Minimum direct gap and surface energy of films that contain oxygen

Below, 19 films that contain oxygen are listed together with their minimum direct gap and surface energy. All values were computed in the unnamed plane-wave code with r2SCAN+rVV10.

| crystal | crystal structure | film | minimum direct gap (eV) | surface energy (J/m²) |
|---|---|---|---|---|
| LiNbO3(0001) | R-3 | 14.2 Å | 4.43 | 0.48 |
| TaGaO4(010) | P2/c | 11.2 Å | 3.71 | 1.69 |
| ScInO3(0001) | R-3 | 18.9 Å | 3.53 | 1.57 |
| HfSnO4(010) | Cmmm | 6.9 Å | 3.38 | 1.36 |
| Ba3Sc2O6(101) | I4/mmm | 4.0 Å | 3.35 | 0.90 |
| ZnMoO4(001) | P2/c | 9.7 Å | 3.22 | 1.10 |
| NbAlO4(010) | Pbcn | 16.9 Å | 3.16 | 1.49 |
| LuVO4(110) | I4_1/amd | 10.0 Å | 3.05 | 1.14 |
| KLaTiO4(100) | P4/nmm | 9.5 Å | 3.02 | 1.11 |
| MgZnO2(11-20) | R3m | 4.8 Å | 2.40 | 1.51 |
| TaVO5(010) | P2_1/m | 7.5 Å | 2.09 | 0.78 |
| Bi2SO2(100) | Pnnm | 3.8 Å | 2.01 | 0.56 |
| TiGeO4(100) | Cmmm | 12.8 Å | 1.99 | 0.98 |
| ZrTi3O8(010) | Cmmm | 10.0 Å | 1.94 | 1.19 |
| SrW2O6(010) | C2/m | 17.6 Å | 1.70 | 1.20 |
| LaZnPO(100) | P4/nmm | 10.0 Å | 1.41 | 1.19 |
| AlWO4(110) | C2/m | 9.7 Å | 1.32 | 1.86 |
| InCuO2(11-20) | P6_3/mmc | 6.7 Å | 0.55 | 1.20 |
| Sr3SiO(100) | Pnma | 3.5 Å | 0.22 | 0.82 |

The minimum direct gap ranges from 0.22 eV for Sr3SiO(100) to 4.43 eV for LiNbO3(0001). Within this set, the minimum direct gap gives no useful indication of the surface energy.